The table below lists the change in volume per atom and distance to the site's neighbours of 11 point defects in crystals that contain caesium, all calculated with PET-OMat-S+D3(BJ) in UPET 0.3.1.

```
crystal     crystal structure                      defect  change in volume (%)  mean distance to neighbours (Å)
CsGeI3                    R3m                     8.33% S                 -4.76                           2.4226
CsPbI3                 I4/mcm                     8.33% S                 -4.14                           2.6419
CsRb3H4                 Pm-3m   K-doped, cell of 32 atoms                 -2.56                           2.8532
CsKF2                  P4/mmm  Ba-doped, cell of 32 atoms                 -1.17                           2.6089
Cs2AgSbCl6              Fm-3m   S-doped, cell of 30 atoms                 -1.15                           2.4391
CsICl2                   R-3m  Se-doped, cell of 32 atoms                 -1.04                           2.4190
Cs2SnBr6                Fm-3m                    4.17% Se                 -0.07                           2.6017
CsRbSiAs2                Ima2  Se-doped, cell of 30 atoms                  0.03                           2.4785
Cs2InTlH6               Fm-3m  Sn-doped, cell of 40 atoms                  2.72                           2.3345
CsCuO                    Cmcm  Pb-doped, cell of 36 atoms                  3.50                           2.2367
CsMgF3       cubic perovskite                      25% In                  7.69                           2.3304
```

As a rule, though not without exceptions, the crystals whose distance to the site's neighbours is larger are those whose change in volume per atom is smaller. Not every pair follows the trend. Compare Ba-doped CsKF2 and CsGeI3 with 8.33% S: the distance to the site's neighbours is 2.6089 Å for Ba-doped CsKF2 and 2.4226 Å for CsGeI3 with 8.33% S, while the change in volume per atom is -1.17 % and -4.76 %, so here the change in volume per atom is larger for the crystal whose distance to the site's neighbours is larger. As for the distance to the site's neighbours, the two ends of the range are marked by K-doped CsRb3H4 with 2.8532 Å and by Pb-doped CsCuO with 2.2367 Å.